Computed mean nearest-neighbour distance, work function and density of states near the Fermi level for films that contain antimony

We report here the mean nearest-neighbour distance, work function and density of states near the Fermi level of 11 films that contain antimony, as calculated at the PBE level in VASP.

\begin{tabular}{lrrrrr}
\hline
crystal & crystal structure & film & mean nearest-neighbour distance (Å) & work function (eV) & DOS within 0.2 eV of the Fermi level (states/eV per atom) \\
\hline
NiSb(10-10) & NiAs type & 3.4 Å & 2.5593 & 4.86 & 1.167 \\
Ti2Sb(001) & I4/mmm & 22.2 Å & 2.7824 & 3.54 & 0.931 \\
FeSb2(010) & – & 13 Å, Sb at the surface & 2.5636 & 4.67 & 0.824 \\
Ni2PbSb3(100) & – & 10 Å, Pb at the surface & 2.5161 & 3.99 & 0.639 \\
HfNi2Sb(10-10) & P6\_3/mmc & 7.3 Å & 2.4513 & 3.92 & 0.594 \\
Al2SnSb3(100) & – & 9 Å, Al at the surface & 3.0366 & 4.42 & 0.559 \\
MnSb4(110) & C2/m & 11.8 Å & 2.6756 & 4.63 & 0.539 \\
AlSb2As3(001) & – & 8 Å, Sb at the surface & 2.6083 & 4.43 & 0.444 \\
SnSb(100) & – & 9 Å, Sn at the surface & 3.0282 & 4.28 & 0.437 \\
NiSb2(100) & Pnnm & 13.1 Å & 2.5138 & 4.41 & 0.412 \\
CuAuSb2(10-10) & P-3m1 & 15.1 Å & 2.6885 & 4.35 & 0.334 \\
\hline
\end{tabular}

The data show no consistent trend linking the work function to the density of states near the Fermi level.